Each of the 8 films with (100) faces in the table was calculated with PBEsol in GPAW, and the columns give the maximum atomic spin moment, work function and mean nearest-neighbour distance that came out.

```json
[
  {"crystal": "MnP(100)", "crystal structure": "Pnma", "film": "7.7 Å", "max. spin moment of an atom (μB)": 2.1, "work function (eV)": 4.91, "mean nearest-neighbour distance (Å)": 2.26},
  {"crystal": "RbZrFeAs2(100)", "crystal structure": "I-4m2", "film": "6.3 Å", "max. spin moment of an atom (μB)": 2.4, "work function (eV)": 3.65, "mean nearest-neighbour distance (Å)": 2.68},
  {"crystal": "Co2NiCu(100)", "crystal structure": "I4/mmm", "film": "5.1 Å", "max. spin moment of an atom (μB)": 1.8, "work function (eV)": 4.84, "mean nearest-neighbour distance (Å)": 2.42},
  {"crystal": "RbMnSb(100)", "crystal structure": "P4/nmm", "film": "11.5 Å", "max. spin moment of an atom (μB)": 3.8, "work function (eV)": 2.54, "mean nearest-neighbour distance (Å)": 2.93},
  {"crystal": "Fe3Co(100)", "crystal structure": "Pmma", "film": "4.0 Å", "max. spin moment of an atom (μB)": 2.7, "work function (eV)": 4.86, "mean nearest-neighbour distance (Å)": 2.37},
  {"crystal": "AlFeF5(100)", "crystal structure": "Immm", "film": "5.4 Å", "max. spin moment of an atom (μB)": 3.6, "work function (eV)": 4.42, "mean nearest-neighbour distance (Å)": 1.82},
  {"crystal": "VO2(100)", "crystal structure": "rutile", "film": "6.8 Å", "max. spin moment of an atom (μB)": 1.4, "work function (eV)": 5.71, "mean nearest-neighbour distance (Å)": 1.83},
  {"crystal": "CaMn2Ge2(100)", "crystal structure": "I4/mmm", "film": "5.9 Å", "max. spin moment of an atom (μB)": 2.8, "work function (eV)": 3.84, "mean nearest-neighbour distance (Å)": 2.52}
]
```

Among these crystals, VO2(100) has the smallest maximum atomic spin moment, 1.4 μB, while RbMnSb(100) has the largest maximum atomic spin moment, 3.8 μB. Most crystals with a larger work function show a smaller maximum atomic spin moment, but this holds as a tendency rather than a rule. Compare AlFeF5(100) with RbZrFeAs2(100). Although AlFeF5(100) has a larger work function (4.42 eV versus 3.65 eV), its maximum atomic spin moment is larger (3.6 μB versus 2.4 μB).